### Crystals that contain titanium compared by degree of spin polarisation near the Fermi level and Fermi velocity

Calculations with LDA in GPAW provide the degree of spin polarisation near the Fermi level and Fermi velocity of the 9 crystals that contain titanium shown in the table below. It should be kept in mind that the mean atomic mass is determined by the formula, not by the calculations.

\begin{tabular}{lrrrr}
\hline
crystal & structure & mean atomic mass (u) & degree of spin polarisation (\%) & mean Fermi velocity (×10⁵ m/s) \\
\hline
TiCoNiIr & Pmmm & 89.4 & 4.07 & 2.9 \\
TiFeSb & half-Heusler & 75.2 & 29.09 & 1.9 \\
CsTiSeS & Pmm2 & 73.0 & 61.83 & 1.4 \\
TiCo2Sn & Heusler & 71.1 & 5.99 & 2.0 \\
RbTiSeS & Pmm2 & 61.1 & 65.34 & 1.3 \\
TiGaFe2 & Heusler & 57.3 & 61.48 & 2.0 \\
KTiSeS & Pmm2 & 49.5 & 62.74 & 1.3 \\
NaTiSeS & Pmm2 & 45.5 & 54.87 & 1.5 \\
TiCrCN & P4/mmm & 31.5 & 44.25 & 3.1 \\
\hline
\end{tabular}

The degree of spin polarisation near the Fermi level is highest for RbTiSeS, at 65.34 %, and lowest for TiCoNiIr, at 4.07 %. A higher Fermi velocity is, for the most part, accompanied by a lower degree of spin polarisation near the Fermi level. One departure concerns TiCrCN and TiCo2Sn. With a Fermi velocity of 3.1 ×10⁵ m/s, TiCrCN exceeds TiCo2Sn (2.0 ×10⁵ m/s), while its degree of spin polarisation near the Fermi level, at 44.25 %, is higher than that of TiCo2Sn, at 5.99 %.